Calculated volume per atom, effective hole mass and density for crystals that contain fluorine

Calculations with r2SCAN+D3(BJ)-ATM in the unnamed code gave the volume per atom, effective hole mass and density of 7 crystals that contain fluorine, which are collected in the table.

```
crystal                volume per atom (Å³)  hole mass (mₑ)  density (g/cm³)
InOF (Fddd)                           12.55             0.8             6.61
Ti3Br4Cl2F6 (C2/m)                    23.85             1.5             3.01
ZnH10C10N2F4 (P2_1/c)                  9.48             3.6             1.94
GaInF6 (R-3)                          12.73             3.1             4.87
Ti3Br5ClF6 (C2)                       24.12             1.2             3.18
SbI3F8 (P-1)                          21.89             3.3             4.14
CaBiS2F (P4/nmm)                      21.26             0.2             5.19
```

The data indicate that a smaller effective hole mass is usually found alongside a higher density. An exception is found in GaInF6 and Ti3Br5ClF6: the density of GaInF6 is higher (4.87 g/cm³ against 3.18 g/cm³), but its effective hole mass of 3.1 mₑ is larger than the 1.2 mₑ of Ti3Br5ClF6. The tendency is broken by SbI3F8 and Ti3Br4Cl2F6 as well. The density is higher for SbI3F8 (4.14 g/cm³) than for Ti3Br4Cl2F6 (3.01 g/cm³), while the effective hole mass of SbI3F8 (3.3 mₑ) is larger than the effective hole mass of Ti3Br4Cl2F6 (1.5 mₑ). Of all entries, InOF has the highest density (6.61 g/cm³) and ZnH10C10N2F4 the lowest (1.94 g/cm³).